The densities of states near the Fermi level of 14 crystals of three elements were computed in FLEUR at the PW91 level and are listed here. The geometries used here were relaxed with PBEsol in an earlier step. The mean atomic mass column is derived from each formula rather than computed.

```
crystal    structure  DOS within 0.2 eV of the Fermi level (states/eV per atom)  mean atomic mass (u)
TiAlC2          R-3m                                                      0.446                  24.7
NaAlSi        P4/nmm                                                      0.130                  26.0
MgNi3C         Pm-3m                                                      0.861                  42.5
Al2CoNi         Cmmm                                                      0.626                  42.9
Ti2AlCu       P4/mmm                                                      1.143                  46.6
TiMoN           P3m1                                                      0.403                  52.6
Co4SiGe        P-6m2                                                      0.940                  56.1
Rb2WCl6        Fm-3m                                                      1.180                  63.1
NbWC2           Pmm2                                                      0.607                  75.2
TaNbCo6        P-6m2                                                      0.902                  78.4
HfTaNi6        P-6m2                                                      0.462                  88.9
Hf2PC          P-3m1                                                      0.517                 100.0
AgPbAs      P4_2/mmc                                                      0.258                 130.0
Ga2Ag3Au3      P-6m2                                                      0.358                 131.7
```

Across the table, the density of states near the Fermi level says little about the mean atomic mass. At 1.180 states/eV per atom, the density of states near the Fermi level of Rb2WCl6 is the highest in the set, and at 0.130 states/eV per atom, that of NaAlSi is the lowest.